**Formation energy and lattice parameter a of crystals of space group P6_3/mmc that contain tellurium**

The table lists the formation energy and lattice parameter a of 10 crystals of space group P6_3/mmc that contain tellurium, as calculated with rev-vdW-DF2 in VASP.

```
crystal,formation energy (eV/atom),a (Å)
MoTe2,-0.26,3.53
VTe2,-0.30,3.59
CoTe2,-0.07,3.62
MnTe2,-0.10,3.66
ReTe2,0.21,3.68
V2SbTe2,-0.17,3.74
PdTe2,-0.16,3.87
HfTe2,-0.68,3.88
Cr2SbTe2,-0.04,3.91
Ni2SbTe2,-0.28,3.92
```

When the formation energy and the lattice parameter a are compared across the table, no consistent relation is found. A mean lattice parameter a of 3.86 Å is found for the 3 crystals that contain antimony, compared with 3.69 Å for the rest. The lattice parameter a of Ni2SbTe2, 3.92 Å, is the largest value in the table. At the other end, 3.53 Å is obtained for MoTe2.